The table lists 8 crystals of space group R-3m. For each, the heat capacity at 300 K, linear thermal expansion coefficient at 300 K, Poisson's ratio and volume per atom come from PBEsol calculations run in VASP 6.6.1.

| crystal | isobaric heat capacity at 300 K (J/(K·mol of atoms)) | linear thermal expansion at 300 K (×10⁻⁶/K) | Poisson's ratio | volume per atom (Å³) |
|---|---|---|---|---|
| CsBiS2 | 25 | 18.27 | 0.27 | 29.668 |
| RbYS2 | 24 | 14.35 | 0.24 | 26.425 |
| Al3Cu | 24 | 18.83 | 0.32 | 14.808 |
| CdCN2 | 18 | 10.30 | 0.39 | 13.109 |
| GaInO2 | 21 | 9.31 | 0.28 | 12.680 |
| Zr2TiB6 | 16 | 4.73 | 0.13 | 9.579 |
| TiTa2B6 | 16 | 5.09 | 0.18 | 8.832 |
| Ti2VB6 | 15 | 4.90 | 0.14 | 8.135 |

There is a tendency for the heat capacity at 300 K to be higher in crystals whose volume per atom is larger. CdCN2 and GaInO2 go against this. The volume per atom of CdCN2 is larger (13.109 Å³ against 12.680 Å³), but its heat capacity at 300 K is lower (18 J/(K·mol of atoms) against 21 J/(K·mol of atoms)).